### Calculated net spin moments per atom for crystals that contain vanadium

We consider 15 crystals that contain vanadium. Their net spin moments per atom were calculated with VASP at the SCAN level and are listed below. Structural relaxation was carried out beforehand, with PBE. The mean atomic mass follows from the formula and is therefore not a calculated result.

```
crystal    structure  mean atomic mass (u)  net moment per atom (μB)
TbVO4       I4_1/amd                    46                     1.000
V3GeS4O        P-6m2                    41                     0.976
VCo2Sn       Heusler                    72                     0.750
Li2V3MnO8     P6_3mc                    25                     0.571
TaVO4           P2_1                    49                     0.333
HfV2MoO8        Cmmm                    42                     0.333
VO2         P4_2/mnm                    28                     0.333
HfV2MoSe8       Cmmm                    84                     0.324
HfV2MoS8        Cmmm                    53                     0.311
HfV3O8          P2/m                    38                     0.250
HfVP2           Imm2                    73                     0.238
LiVC2O6          R32                    18                     0.200
VInB2O6          R-3                    28                     0.200
TaVS5             Pm                    56                     0.007
TiVO3            R3c                    29                     0.000
```

Sorting the crystals by mean atomic mass gives no recognizable order in the net spin moment per atom. The net spin moment per atom does not change in one direction along the series HfV2MoO8 0.333 μB, HfV2MoS8 0.311 μB, HfV2MoSe8 0.324 μB, although only one element is replaced by the next one down its group.